### Computed outward shift of the neighbours, maximum shift of a host atom and defect formation energy of selected tellurium vacancies

This table contains calculated values of outward shift of the neighbours, maximum shift of a host atom and defect formation energy for 8 tellurium vacancies. All calculations were done in UPET using PET-OMat-S.

```
crystal     crystal structure                                             defect  mean outward shift of neighbours (Å)  max. shift of a host atom (Å)  defect formation energy (eV)
Cd4Te2SeS                P3m1         Te vacancy (site 1 of 2), cell of 31 atoms                                 −0.22                          0.839                         2.320
SnTe                rock salt                       Te vacancy, cell of 31 atoms                                 −0.23                          0.655                         1.780
Cu3TeS3Cl                 R3m                       Te vacancy, cell of 31 atoms                                 −0.21                          0.516                         1.699
Cs2Te3                 Cmc2_1         Te vacancy (7-fold site), cell of 29 atoms                                 −0.31                          0.462                        −0.727
Bi4Te5Se                    –  Te vacancy (site 1 of 3), sheet, cell of 19 atoms                                 −0.09                          0.450                         1.537
GeSb4Te4                P-3m1         Te vacancy (6-fold site), cell of 35 atoms                                 −0.03                          0.263                         1.743
InBiSb2Te6               Imm2         Te vacancy (site 6 of 6), cell of 29 atoms                                  0.09                          0.258                        −0.505
SrTe                rock salt                       Te vacancy, cell of 31 atoms                                  0.00                          0.021                         4.051
```

No clear relation between the defect formation energy and the outward shift of the neighbours can be seen in this table.